# Point defects in crystals that contain tin: defect formation energy and gap between filled and empty levels

Below are calculated defect formation energy and gap between filled and empty levels for 14 point defects in crystals that contain tin. The values come from PBE calculations run in Quantum ESPRESSO 7.5.

| crystal | crystal structure | defect | defect formation energy (eV) | gap between filled and empty levels (eV) |
|---|---|---|---|---|
| SnSiO4 | Cmmm | O vacancy (3-fold site), cell of 23 atoms | 3.5 | 2.1 |
| MgZnSn2O6 | R3 | Sn interstitial, cell of 41 atoms | 5.7 | 0.9 |
| Sn2SeS3 | Ima2 | S-on-Se antisite, cell of 24 atoms | -0.1 | 0.9 |
| Si2SnC3 | Imm2 | C vacancy (4-fold site), cell of 29 atoms | 1.8 | 0.4 |
| Si11Ge2Sn3 | R3m | Sn-on-Ge antisite (next to 1 Si and 3 Sn), cell of 48 atoms | 0.6 | 0.0 |
| Si4GeSnN8 | Pm | N vacancy (site 3 of 8), cell of 27 atoms | 2.6 | 0.0 |
| Si6SnC | P-42m | Cu interstitial, cell of 33 atoms | 0.1 | 0.0 |
| Ge2SnTe3 | Cm | Ge vacancy (site 2 of 2), cell of 23 atoms | 0.5 | 0.0 |
| Sn3N4 | P6_3/m | Cu interstitial, cell of 29 atoms | 1.2 | 0.0 |
| ZrTiPt2Sn2 | R3m | Sn vacancy (4-fold site), cell of 23 atoms | 3.9 | 0.0 |
| Ge7Sn | I-42m | Ge vacancy (site 3 of 3), cell of 31 atoms | 2.2 | 0.0 |
| SiSn3O8 | C2/m | Sn vacancy (site 2 of 2), cell of 35 atoms | 10.0 | 0.0 |
| Si3Ge3Sn | Imm2 | Sn vacancy (next to 2 Ge and 2 Si), cell of 27 atoms | 2.4 | 0.0 |
| Ge5Sn3 | P3m1 | Sn vacancy (next to 3 Ge and 1 Sn), cell of 31 atoms | 0.4 | 0.0 |

The Sn vacancy in SiSn3O8 marks the upper end of the defect formation energy range with 10.0 eV, and the S-on-Se antisite in Sn2SeS3 the lower end with -0.1 eV. Sorting by gap between filled and empty levels leaves the defect formation energy without a recognizable pattern. Splitting the table into the 3 crystals that contain oxygen and the rest gives mean defect formation energies of 6.4 eV and 1.4 eV.